## Computed minimum direct gap, volume per atom and density for a set of crystals of two elements

Using VASP 6.6.1, we computed the minimum direct gap, volume per atom and density of 16 crystals of two elements at the optB86b-vdW level. The results are listed in the table. Unlike the other columns, the mean atomic mass does not result from the calculations and is obtained from the formula alone.

| crystal | structure | minimum direct gap (eV) | volume per atom (Å³) | mean atomic mass (u) | density (g/cm³) |
|---|---|---|---|---|---|
| InSe | P6_3/mmc | 0.30 | 29.89 | 96.90 | 5.4 |
| BaSe3 | P-42_1m | 1.07 | 27.76 | 93.56 | 5.6 |
| MoSe2 | R3m | 1.50 | 20.49 | 84.63 | 6.9 |
| CsF | rock salt | 5.71 | 26.77 | 75.95 | 4.7 |
| InS | R3m | 0.69 | 26.47 | 73.44 | 4.6 |
| Si5Sn3 | Pm | 0.32 | 25.35 | 62.07 | 4.1 |
| SnS2 | P6_3mc | 1.39 | 23.07 | 60.94 | 4.4 |
| SrS | rock salt | 2.89 | 27.10 | 59.84 | 3.7 |
| SiGe2 | P-3m1 | 0.60 | 22.11 | 57.78 | 4.3 |
| AlAs | zinc blende | 1.86 | 23.26 | 50.95 | 3.6 |
| SiGe | wurtzite | 0.39 | 21.93 | 50.36 | 3.8 |
| Si5Ge3 | Pm | 0.72 | 21.24 | 44.79 | 3.5 |
| ScN | zinc blende | 2.39 | 14.43 | 29.48 | 3.4 |
| MgS | wurtzite | 3.45 | 22.69 | 28.18 | 2.1 |
| TiO2 | I4_1/amd | 2.40 | 11.48 | 26.62 | 3.8 |
| LiCl | rock salt | 6.50 | 16.52 | 21.20 | 2.1 |

For the majority of entries, a crystal whose mean atomic mass is higher than that of another also has a larger volume per atom. For MoSe2 and AlAs the trend is reversed: MoSe2 has the higher mean atomic mass of the two (84.63 u against 50.95 u), while its volume per atom is smaller (20.49 Å³ against 23.26 Å³). The largest volume per atom in the table belongs to InSe (29.89 Å³) and the smallest volume per atom to TiO2 (11.48 Å³).